The table lists the elastic constant C44, mean nearest-neighbour distance and elastic constant C12 of 12 crystals of space group P4_2/mmc, calculated with PBEsol in the unnamed plane-wave code.

| crystal | C44 (GPa) | mean nearest-neighbour distance (Å) | C12 (GPa) |
|---|---|---|---|
| SnSe | 0.7 | 2.79 | 16 |
| AgSnAs | 2.0 | 2.61 | 34 |
| AgPbAs | 3.4 | 2.62 | 33 |
| LiPbAs | 4.6 | 2.61 | 25 |
| SrAgAs | 5.3 | 2.64 | 13 |
| CuO | 10.5 | 1.93 | 89 |
| NiO | 43.1 | 1.86 | 106 |
| LiCuS | 44.5 | 2.38 | 43 |
| TiPtMo2 | 57.8 | 2.55 | 158 |
| NbPtMo2 | 59.9 | 2.58 | 158 |
| BaSrHfTiO6 | 100.5 | 2.15 | 117 |
| AlWMo2 | 113.9 | 2.53 | 141 |

The highest elastic constant C44 in the table belongs to AlWMo2 (113.9 GPa), the lowest to SnSe (0.7 GPa). As a rule, the crystals with the higher elastic constant C12 are also those whose elastic constant C44 is higher. AgSnAs and SrAgAs go against this tendency. The elastic constant C12 of AgSnAs is higher (34 GPa against 13 GPa), while its elastic constant C44 is lower: 2.0 GPa against 5.3 GPa. TiPtMo2 and BaSrHfTiO6 also go against the trend. TiPtMo2 has the higher elastic constant C12 of the two, 158 GPa against 117 GPa, and still its elastic constant C44 is lower, with 57.8 GPa for TiPtMo2 and 100.5 GPa for BaSrHfTiO6. On average, the elastic constant C44 is 77.2 GPa for the 3 crystals that contain molybdenum and 23.8 GPa for the rest.